We look at 9 films that contain lanthanum. The table gives their ionisation energy, electron affinity and band gap. The values were calculated in VASP with r2SCAN+rVV10. The crystal structures were relaxed beforehand with PBEsol.

```
crystal	crystal structure	film	ionisation energy (eV)	electron affinity (eV)	band gap (eV)
BaLaHfBiO6(001)	–	9 Å, Bi at the surface	5.5	2.3	3.2
NaLaO2(001)	I4_1/amd	14.2 Å	3.4	0.9	2.4
BaLa2HfO6(001)	–	9 Å, La at the surface	4.1	0.8	3.4
La2O3(0001)	P-3m1	12.1 Å	5.8	1.3	4.4
LaB6(111)	Pm-3m	4.8 Å	4.2	3.8	0.3
BaLaYHfO6(001)	–	9 Å, Y at the surface	5.0	1.3	3.7
LaTeF(100)	P4/nmm	10.6 Å	4.5	2.9	1.6
BaLaScHfO6(001)	–	9 Å, Sc at the surface	6.1	2.0	4.1
LaTaO4(001)	P2_1/c	11.5 Å	5.9	1.6	4.3
```

The ionisation energy ranges from 3.4 eV for NaLaO2(001) to 6.1 eV for BaLaScHfO6(001). Crystals with a higher ionisation energy mostly have a larger band gap as well. LaB6(111) has a higher ionisation energy than NaLaO2(001) (4.2 eV against 3.4 eV). Yet its band gap is smaller: 0.3 eV against 2.4 eV.